The numbers below are calculated, not measured: density of states near the Fermi level and degree of spin polarisation near the Fermi level for 18 crystals of four elements, obtained with SCAN in VASP 6.6.1. The crystal structures were relaxed beforehand with PBE, not with the method used for these values. Unlike the other columns, the mean atomic mass is simply worked out from the formula.

| crystal | structure | mean atomic mass (u) | DOS within 0.2 eV of the Fermi level (states/eV per atom) | degree of spin polarisation (%) |
|---|---|---|---|---|
| CeCo2SiGe | I4mm | 71.7 | 0.92 | 21.69 |
| Sm2TiAlO6 | P4/mmm | 47.2 | 0.86 | 98.10 |
| Nb2VCN2 | P-3m1 | 46.1 | 0.64 | 51.46 |
| Mn2FeCuSb2 | R3m | 78.8 | 0.57 | 16.93 |
| Ba2FeNiO6 | P4/mmm | 48.5 | 0.56 | 40.54 |
| Co2PdIrGe2 | P-6m2 | 93.6 | 0.47 | 24.28 |
| Fe2CoNi2Pt3 | Pmm2 | 109.2 | 0.39 | 30.60 |
| Hf2TiCrN4 | P2/m | 64.1 | 0.37 | 2.51 |
| AlInCo4Ru2 | R-3m | 72.5 | 0.36 | 11.05 |
| Ca2TiCrO6 | P4/mmm | 27.6 | 0.33 | 99.99 |
| Sr2NbRuO6 | I4/m | 46.5 | 0.31 | 99.90 |
| TiCrPb2O6 | P4/mmm | 61.0 | 0.29 | 99.76 |
| LiNi2AgO4 | P2/m | 37.0 | 0.29 | 99.97 |
| TiTaPb2O6 | P4/mmm | 73.9 | 0.28 | 50.80 |
| V3GeS4O | P-6m2 | 41.1 | 0.25 | 71.22 |
| HfCrCN | R3m | 64.1 | 0.20 | 48.21 |
| LaYTi2O6 | Pm | 42.0 | 0.17 | 99.99 |
| La2ScFeO6 | P4/mmm | 47.5 | 0.12 | 35.19 |

- Compare Ca2TiCrO6 and TiCrPb2O6. Their degree of spin polarisation near the Fermi level is almost equal, 99.99 % and 99.76 %, while the mean atomic mass is 27.6 u for Ca2TiCrO6 and 61.0 u for TiCrPb2O6.
- There is a general tendency for the mean atomic mass to be lower when the degree of spin polarisation near the Fermi level is higher, but it is a tendency, not a strict rule.
- For Fe2CoNi2Pt3 and Hf2TiCrN4, the degree of spin polarisation near the Fermi level is 30.60 % and 2.51 %, and the mean atomic mass is 109.2 u and 64.1 u. Here the crystal with the higher degree of spin polarisation near the Fermi level has the higher mean atomic mass, against the tendency.
- Likewise, Co2PdIrGe2 does not follow the pattern when compared with AlInCo4Ru2. Its degree of spin polarisation near the Fermi level is higher, at 24.28 % against 11.05 %, while its mean atomic mass, at 93.6 u, is higher than that of AlInCo4Ru2, which is 72.5 u.

Whether every one of these crystals can be made is a separate question that these calculations do not answer. Some exist only on paper.